For 17 crystals that contain platinum, the longitudinal speed of sound, transverse speed of sound and Young's modulus were calculated with PET-MAD-S 1.6, using UPET 0.3.1, and are collected in the following table.

```
crystal         structure  longitudinal speed of sound (km/s)  transverse speed of sound (km/s)  Young's modulus (GPa)
Rb2PtCl6            Fm-3m                                 2.5                              1.42                  19.57
PtSnSe4              Imma                                 3.2                              1.86                  58.94
Rb4TiPtF12          P-3m1                                 3.4                              1.86                  41.39
InPtSn       half-Heusler                                 3.4                              1.63                  77.49
Ag3Pt                Pmmm                                 3.4                              1.56                  85.52
AuPt3          Cu3Au type                                 3.5                              1.44                 118.61
AgAuPt2              P2/m                                 3.6                              1.61                 126.88
Hf4PdPt3Ge4         P-43m                                 4.3                              2.13                 148.84
VPt2                 Immm                                 4.6                              2.43                 261.08
Pt3IrSi4               Pm                                 4.7                              2.52                 204.32
Zr4PdPt3Ge4         P-43m                                 4.7                              2.29                 134.63
AgPtW3Mo3            Pmmm                                 4.7                              2.28                 212.10
PtIrMo6              Pm-3                                 4.9                              2.40                 200.52
PtIrSi2            P2_1/m                                 4.9                              2.77                 243.85
PdPtSi2                Cc                                 5.1                              2.68                 186.55
Al5PtW2            P4/mmm                                 5.4                              2.92                 211.38
Al3CuPt              P3m1                                 5.6                              3.32                 200.06
```

The longitudinal speed of sound ranges from 2.5 km/s for Rb2PtCl6 to 5.6 km/s for Al3CuPt. Where the transverse speed of sound is higher, the longitudinal speed of sound is mostly higher too. An exception is seen with PtSnSe4 and AuPt3: PtSnSe4 has the higher transverse speed of sound (1.86 km/s against 1.44 km/s), yet its longitudinal speed of sound (3.2 km/s) is lower than that of AuPt3 (3.5 km/s). For the 3 crystals that contain silicon, the mean longitudinal speed of sound is 4.9 km/s. For the remaining ones, it is 4.1 km/s.